# Computed heat capacity at 300 K, longitudinal speed of sound and mean nearest-neighbour distance for a set of crystals that contain carbon

Calculations with PET-OMAD-S in UPET 0.3.1 supply the heat capacity at 300 K, longitudinal speed of sound and mean nearest-neighbour distance of the 14 crystals that contain carbon gathered in the following table.

```json
[
  {"crystal": "Cs3RbPd2C4", "structure": "Cm", "isobaric heat capacity at 300 K (J/(K·mol of atoms))": 21.6, "longitudinal speed of sound (km/s)": 3.3, "mean nearest-neighbour distance (Å)": 2.1950},
  {"crystal": "Lu3PbC", "structure": "Pm-3m", "isobaric heat capacity at 300 K (J/(K·mol of atoms))": 23.3, "longitudinal speed of sound (km/s)": 3.8, "mean nearest-neighbour distance (Å)": 2.5644},
  {"crystal": "Ta2C", "structure": "CdI2 type", "isobaric heat capacity at 300 K (J/(K·mol of atoms))": 19.9, "longitudinal speed of sound (km/s)": 5.0, "mean nearest-neighbour distance (Å)": 2.1791},
  {"crystal": "Ge5C", "structure": "I-4m2", "isobaric heat capacity at 300 K (J/(K·mol of atoms))": 22.0, "longitudinal speed of sound (km/s)": 5.2, "mean nearest-neighbour distance (Å)": 2.2589},
  {"crystal": "CdCO3", "structure": "R-3c", "isobaric heat capacity at 300 K (J/(K·mol of atoms))": 16.5, "longitudinal speed of sound (km/s)": 5.4, "mean nearest-neighbour distance (Å)": 1.4920},
  {"crystal": "ZnCO3", "structure": "R-3c", "isobaric heat capacity at 300 K (J/(K·mol of atoms))": 16.0, "longitudinal speed of sound (km/s)": 6.8, "mean nearest-neighbour distance (Å)": 1.4533},
  {"crystal": "Mo3P2C", "structure": "R32", "isobaric heat capacity at 300 K (J/(K·mol of atoms))": 20.5, "longitudinal speed of sound (km/s)": 7.5, "mean nearest-neighbour distance (Å)": 2.3383},
  {"crystal": "WSi3C4", "structure": "P3m1", "isobaric heat capacity at 300 K (J/(K·mol of atoms))": 15.4, "longitudinal speed of sound (km/s)": 7.8, "mean nearest-neighbour distance (Å)": 1.9102},
  {"crystal": "Ti3TaC4", "structure": "Pm-3m", "isobaric heat capacity at 300 K (J/(K·mol of atoms))": 17.7, "longitudinal speed of sound (km/s)": 8.0, "mean nearest-neighbour distance (Å)": 2.1660},
  {"crystal": "Zr3TiC4", "structure": "Pm-3m", "isobaric heat capacity at 300 K (J/(K·mol of atoms))": 19.2, "longitudinal speed of sound (km/s)": 8.0, "mean nearest-neighbour distance (Å)": 2.2949},
  {"crystal": "Si4GeC3", "structure": "P-43m", "isobaric heat capacity at 300 K (J/(K·mol of atoms))": 16.9, "longitudinal speed of sound (km/s)": 9.1, "mean nearest-neighbour distance (Å)": 1.9936},
  {"crystal": "Si3SnC4", "structure": "P-43m", "isobaric heat capacity at 300 K (J/(K·mol of atoms))": 15.1, "longitudinal speed of sound (km/s)": 9.2, "mean nearest-neighbour distance (Å)": 1.9391},
  {"crystal": "SiC", "structure": "zinc blende", "isobaric heat capacity at 300 K (J/(K·mol of atoms))": 13.7, "longitudinal speed of sound (km/s)": 11.7, "mean nearest-neighbour distance (Å)": 1.8870},
  {"crystal": "GeC7", "structure": "P-43m", "isobaric heat capacity at 300 K (J/(K·mol of atoms))": 10.3, "longitudinal speed of sound (km/s)": 12.5, "mean nearest-neighbour distance (Å)": 1.6434}
]
```

Across the table, the longitudinal speed of sound is highest for GeC7 (12.5 km/s) and lowest for Cs3RbPd2C4 (3.3 km/s). Broadly, the heat capacity at 300 K and the longitudinal speed of sound move in opposite directions, with some exceptions. Against this tendency, Zr3TiC4 has a higher heat capacity at 300 K than ZnCO3 (19.2 J/(K·mol of atoms) against 16.0 J/(K·mol of atoms)) but a higher longitudinal speed of sound (8.0 km/s against 6.8 km/s). For the 4 crystals that contain silicon, the longitudinal speed of sound averages 9.4 km/s, whereas the other crystals average 6.5 km/s.